Crystals of space group P4/nmm and their Young's modulus and transverse speed of sound

For 12 crystals of space group P4/nmm, we calculated the Young's modulus and transverse speed of sound with PBEsol, running the unnamed code. Here is what came out.

| crystal | Young's modulus (GPa) | transverse speed of sound (km/s) |
|---|---|---|
| ScInN2 | 302.82 | 4.312 |
| BaZnPdSb2 | 71.16 | 1.890 |
| ThSbSe | 104.74 | 2.082 |
| ThSeO | 171.33 | 2.621 |
| LaAuSb2 | 88.74 | 1.893 |
| KLaZrO4 | 108.25 | 2.869 |
| NaMgAs | 52.37 | 2.655 |
| ThSO | 181.62 | 2.797 |
| TaRuN | 433.93 | 3.497 |
| HfTiC2 | 444.09 | 4.444 |
| ThTeO | 155.29 | 2.511 |
| NaZnGe | 51.13 | 2.115 |

The transverse speed of sound ranges from 1.890 km/s for BaZnPdSb2 up to 4.444 km/s for HfTiC2. As a rough rule here, the higher the transverse speed of sound, the higher the Young's modulus. NaMgAs and ThSbSe go against this. The transverse speed of sound of NaMgAs is higher (2.655 km/s versus 2.082 km/s), but its Young's modulus, 52.37 GPa, is lower than the 104.74 GPa of ThSbSe. For the 3 crystals that contain antimony, the transverse speed of sound comes to 1.955 km/s on average, against 3.091 km/s for the remaining ones. Here is the transverse speed of sound along one group: ThSO 2.797 km/s, ThSeO 2.621 km/s, ThTeO 2.511 km/s. It decreases at every step.